**Gold-doped crystals: substitution energy, distance to the site's neighbours and change in volume per atom**

Listed below are the substitution energy, distance to the site's neighbours and change in volume per atom of 9 gold-doped crystals, as calculated in UPET 0.3.1 with PET-OMat-S.

| crystal | crystal structure | defect | substitution energy (eV) | mean distance to neighbours (Å) | change in volume (%) |
|---|---|---|---|---|---|
| RuGe | CsCl type | Au-doped, cell of 32 atoms | 2.04 | 2.7349 | 1.81 |
| CoSi2 | R-3m | Au-doped, −1% biaxial strain in the (111) plane, cell of 24 atoms | 1.93 | 2.5002 | 3.10 |
| Al4CuRh | I422 | Au-doped, cell of 24 atoms | 1.56 | 2.6633 | 1.32 |
| Ni | fcc | Au-doped, cell of 27 atoms | 0.64 | 2.5550 | 2.69 |
| CdSiAs2 | I-42d | Au-doped, cell of 40 atoms | 0.54 | 2.5684 | -0.62 |
| LaCu4Pd | R3m | Au-doped, cell of 24 atoms | 0.44 | 2.8604 | 0.90 |
| Ag | hcp | Au-doped, cell of 36 atoms | -0.22 | 2.9353 | 0.02 |
| NaPd3 | I4/mmm | Au-doped, cell of 32 atoms | -0.40 | 2.8641 | 0.63 |
| AlAg | R-3m | Au-doped, cell of 32 atoms | -0.57 | 2.8769 | -0.14 |

Among these crystals, the substitution energy is highest for Au-doped RuGe (2.04 eV) and lowest for Au-doped AlAg (-0.57 eV). In most cases, a higher substitution energy is accompanied by a smaller distance to the site's neighbours. Au-doped RuGe departs from this tendency: its substitution energy is higher than that of Au-doped Ni (2.04 eV against 0.64 eV), yet its distance to the site's neighbours is larger (2.7349 Å against 2.5550 Å).

Each defect is taken to be neutral, and its energy is calculated for the exchange of atoms with the pure elements.